### The density of states near the Fermi level, Drude plasma energy and c-axis product of resistivity and mean free path of elemental crystals

In the table below are the density of states near the Fermi level, Drude plasma energy and c-axis product of resistivity and mean free path of 8 elemental crystals. These values were not taken from elsewhere but calculated by us with WC in FLEUR MaX-R8.1. Before these calculations, the crystal structures had been relaxed with PBEsol.

```json
[
  {"crystal": "Sn (I4/mmm)", "DOS within 0.2 eV of the Fermi level (states/eV per atom)": 0.518, "Drude plasma energy (eV)": 11.306, "c-axis product of resistivity and mean free path (×10⁻¹⁶ Ω m²)": 6.467},
  {"crystal": "Ru (hcp)", "DOS within 0.2 eV of the Fermi level (states/eV per atom)": 0.764, "Drude plasma energy (eV)": 8.934, "c-axis product of resistivity and mean free path (×10⁻¹⁶ Ω m²)": 3.757},
  {"crystal": "Au (I4/mmm)", "DOS within 0.2 eV of the Fermi level (states/eV per atom)": 0.284, "Drude plasma energy (eV)": 8.927, "c-axis product of resistivity and mean free path (×10⁻¹⁶ Ω m²)": 8.501},
  {"crystal": "Os (hcp)", "DOS within 0.2 eV of the Fermi level (states/eV per atom)": 0.574, "Drude plasma energy (eV)": 8.601, "c-axis product of resistivity and mean free path (×10⁻¹⁶ Ω m²)": 4.308},
  {"crystal": "Tc (hcp)", "DOS within 0.2 eV of the Fermi level (states/eV per atom)": 0.970, "Drude plasma energy (eV)": 8.331, "c-axis product of resistivity and mean free path (×10⁻¹⁶ Ω m²)": 3.801},
  {"crystal": "Re (hcp)", "DOS within 0.2 eV of the Fermi level (states/eV per atom)": 0.783, "Drude plasma energy (eV)": 7.778, "c-axis product of resistivity and mean free path (×10⁻¹⁶ Ω m²)": 4.469},
  {"crystal": "Tl (hcp)", "DOS within 0.2 eV of the Fermi level (states/eV per atom)": 0.409, "Drude plasma energy (eV)": 7.751, "c-axis product of resistivity and mean free path (×10⁻¹⁶ Ω m²)": 8.676},
  {"crystal": "Li (hcp)", "DOS within 0.2 eV of the Fermi level (states/eV per atom)": 0.488, "Drude plasma energy (eV)": 6.548, "c-axis product of resistivity and mean free path (×10⁻¹⁶ Ω m²)": 9.915}
]
```

In most cases, the crystals whose density of states near the Fermi level is higher are those whose c-axis product of resistivity and mean free path is smaller. The comparison between Li and Au runs the other way. Although the density of states near the Fermi level of Li is higher, at 0.488 states/eV per atom against 0.284 states/eV per atom, its c-axis product of resistivity and mean free path is larger, at 9.915 ×10⁻¹⁶ Ω m² against 8.501 ×10⁻¹⁶ Ω m².